For 6 point defects in crystals that contain phosphorus, the maximum atomic spin moment and defect formation energy were obtained from PBEsol calculations in CP2K and are collected in the following table.

\begin{tabular}{lrrrr}
\hline
crystal & crystal structure & defect & max. spin moment of an atom (μB) & defect formation energy (eV) \\
\hline
GaAlP2 & R3m & P vacancy (next to 3 Al and 1 Ga), cell of 27 atoms & 0.39 & 3.91 \\
Al2AsP & R3m & Al vacancy (next to 3 As and 1 P), cell of 27 atoms & 0.48 & 3.93 \\
VPO5 & C2/m & P vacancy, cell of 27 atoms & 0.66 & 11.15 \\
LiFeP & P4/nmm & P vacancy, cell of 23 atoms & 1.79 & 3.88 \\
SrMn2P2 & P-3m1 & Mn vacancy, cell of 29 atoms & 2.51 & 1.55 \\
Cr5P4I4 & P3m1 & I-on-Cr antisite (site 3 of 3), cell of 26 atoms & 3.67 & 3.58 \\
\hline
\end{tabular}

Of all entries, the I-on-Cr antisite in Cr5P4I4 shows the largest maximum atomic spin moment (3.67 μB) and the P vacancy in GaAlP2 the smallest (0.39 μB). On the whole, crystals with a higher defect formation energy are found to have a smaller maximum atomic spin moment. This tendency does not hold for the P vacancy in VPO5 and the P vacancy in GaAlP2. Although the P vacancy in VPO5 has the higher defect formation energy of the two (11.15 eV against 3.91 eV), its maximum atomic spin moment, 0.66 μB, is larger than that of the P vacancy in GaAlP2, 0.39 μB. For the P vacancy in GaAlP2 and the P vacancy in LiFeP, the defect formation energy is practically identical, at 3.91 eV and 3.88 eV, whereas the maximum atomic spin moment differs markedly, at 0.39 μB and 1.79 μB.